**Calculated surface energy and mean nearest-neighbour distance for films that contain oxygen**

We report the surface energy and mean nearest-neighbour distance of 15 films that contain oxygen. Each value was calculated with MACE-MPA-0, as implemented in MACE 0.3.16.

| crystal | crystal structure | film | surface energy (J/m²) | mean nearest-neighbour distance (Å) |
|---|---|---|---|---|
| BaSrHf2O6(100) | I-42m | 11.7 Å | 1.163 | 2.15 |
| KLaC2O6(010) | C2/m | 10.1 Å | 0.781 | 1.55 |
| MgSn2O5(001) | Cmcm | 15.3 Å | 1.552 | 2.02 |
| KSbO3(11-20) | R-3 | 8.2 Å | 0.588 | 2.11 |
| LiInO2(11-20) | R-3m | 7.9 Å | 1.349 | 2.07 |
| InCuO2(11-20) | P3m1 | 3.5 Å | 0.438 | 1.97 |
| ZrO2(110) | I4_1/amd | 5.7 Å | 1.209 | 1.99 |
| In2O3(0001) | R-3c | 7.4 Å | 1.071 | 2.09 |
| VO2(100) | P4_2/mnm | 4.6 Å | 0.833 | 1.84 |
| LuInO3(100) | C2/m | 5.8 Å | 0.842 | 2.16 |
| Cu2O(111) | Pn-3m | 4.9 Å | 0.758 | 1.85 |
| HfO2(100) | P4_2/nmc | 7.2 Å | 0.974 | 2.02 |
| SiO2(0001) | P3_121 | 9.2 Å | 2.204 | 1.60 |
| Sr2MnO4(001) | I4/mmm | 12.5 Å | 0.483 | 2.12 |
| Ti4O5(100) | I4/m | 6.6 Å | 1.194 | 1.97 |

- In this table, the mean nearest-neighbour distance and the surface energy vary largely independently of each other.
- InCuO2(11-20) and ZrO2(110) are close in mean nearest-neighbour distance (1.97 Å versus 1.99 Å) but differ clearly in surface energy (0.438 J/m² versus 1.209 J/m²).
- The surface energy is highest for SiO2(0001) (2.204 J/m²) and lowest for InCuO2(11-20) (0.438 J/m²).